Change in volume per atom, substitution energy and distance to the site's neighbours across gold-doped crystals that contain oxygen, computed values

Each of the 12 gold-doped crystals that contain oxygen in the table was calculated with MACE-MPA-0 in MACE, and the columns give the change in volume per atom, substitution energy and distance to the site's neighbours that came out.

<table>
<tr><th>crystal</th><th>crystal structure</th><th>defect</th><th>change in volume (%)</th><th>substitution energy (eV)</th><th>mean distance to neighbours (Å)</th></tr>
<tr><td>TiO2</td><td>I4_1/amd</td><td>Au-doped, cell of 30 atoms</td><td>2.335</td><td>10.600</td><td>2.110</td></tr>
<tr><td>Y2O3</td><td>Ia-3</td><td>Au-doped, cell of 40 atoms</td><td>-0.141</td><td>10.013</td><td>2.343</td></tr>
<tr><td>MgSiO3</td><td>R-3</td><td>Au-doped, cell of 70 atoms</td><td>1.941</td><td>7.684</td><td>2.409</td></tr>
<tr><td>MgCdSiSnO6</td><td>R3</td><td>Au-doped, cell of 40 atoms</td><td>3.505</td><td>7.243</td><td>2.382</td></tr>
<tr><td>MgScGaO4</td><td>R3m</td><td>Au-doped, cell of 28 atoms</td><td>2.842</td><td>7.023</td><td>2.256</td></tr>
<tr><td>MgHfSi2O7</td><td>C2</td><td>Au-doped, cell of 44 atoms</td><td>1.797</td><td>6.745</td><td>2.499</td></tr>
<tr><td>MgZn2O3</td><td>P3m1</td><td>Au-doped, +0.75% biaxial strain in the (0001) plane, cell of 24 atoms</td><td>2.152</td><td>6.459</td><td>2.269</td></tr>
<tr><td>BeTeO4</td><td>I-4</td><td>Au-doped, cell of 30 atoms</td><td>8.507</td><td>6.131</td><td>2.039</td></tr>
<tr><td>LiNbO3</td><td>R3c</td><td>Au-doped, cell of 40 atoms</td><td>1.983</td><td>4.945</td><td>2.539</td></tr>
<tr><td>Mg3ZnO4</td><td>Cmmm</td><td>Au-doped, cell of 32 atoms</td><td>2.907</td><td>4.690</td><td>2.339</td></tr>
<tr><td>Zn2Al3InO8</td><td>Cm</td><td>Au-doped, cell of 28 atoms</td><td>2.012</td><td>4.587</td><td>2.248</td></tr>
<tr><td>Mg2Pd3O8</td><td>P6_3mc</td><td>Au-doped, cell of 26 atoms</td><td>1.544</td><td>1.786</td><td>2.191</td></tr>
</table>

The substitution energy spans the range from 1.786 eV for Au-doped Mg2Pd3O8 to 10.600 eV for Au-doped TiO2. We looked for a trend between the substitution energy and the distance to the site's neighbours here and found none worth stating.

Each defect is neutral, and its energy is counted for atoms exchanged with the pure elements.